The shear modulus, elastic constant C44 and formation energy of crystals of space group P4/mmm that contain carbon

What follows is a table of 11 crystals of space group P4/mmm that contain carbon. The shear modulus, elastic constant C44 and formation energy given for each were calculated in SevenNet with SevenNet-0. A word of caution is in order: the calculations do not establish that each of these crystals can be made, and some of them exist only on paper.

```
crystal    shear modulus (GPa)  C44 (GPa)  formation energy (eV/atom)
ZrTiC2                   158.6     123.38                       -0.79
ZrTaC2                   147.8     112.41                       -0.76
TaNbC2                   133.9      93.49                       -0.59
HfTiPC                   109.5      75.46                       -0.77
TiWC2                     92.7      70.13                       -0.55
Cd2Co6CN                  66.5      54.39                        0.00
Mn6GaCdC2                 37.2      26.95                       -0.07
Mg6Cd2CN                  26.4      26.62                       -0.10
Mn6GeSnC2                 41.9      22.52                       -0.12
Mn6AlGaC2                 39.9      21.00                       -0.20
Sr6SeCN2                  26.2      20.29                       -0.35
```

The elastic constant C44 spans a range from 20.29 GPa for Sr6SeCN2 up to 123.38 GPa for ZrTiC2. The shear modulus tends to follow the elastic constant C44. Crystals whose elastic constant C44 is higher mostly show a higher shear modulus, though not in every case.

The tendency does not hold for Mn6GaCdC2 and Mn6GeSnC2. Here the crystal with the higher elastic constant C44, Mn6GaCdC2 (26.95 GPa against 22.52 GPa), has the lower shear modulus: 37.2 GPa against 41.9 GPa. The comparison of Mg6Cd2CN with Mn6AlGaC2 likewise runs against the trend. The elastic constant C44 of Mg6Cd2CN is higher (26.62 GPa versus 21.00 GPa), but its shear modulus of 26.4 GPa is lower than the 39.9 GPa of Mn6AlGaC2. Averaged over the 3 crystals that contain manganese, the elastic constant C44 comes to 23.49 GPa, compared with 72.02 GPa for the rest.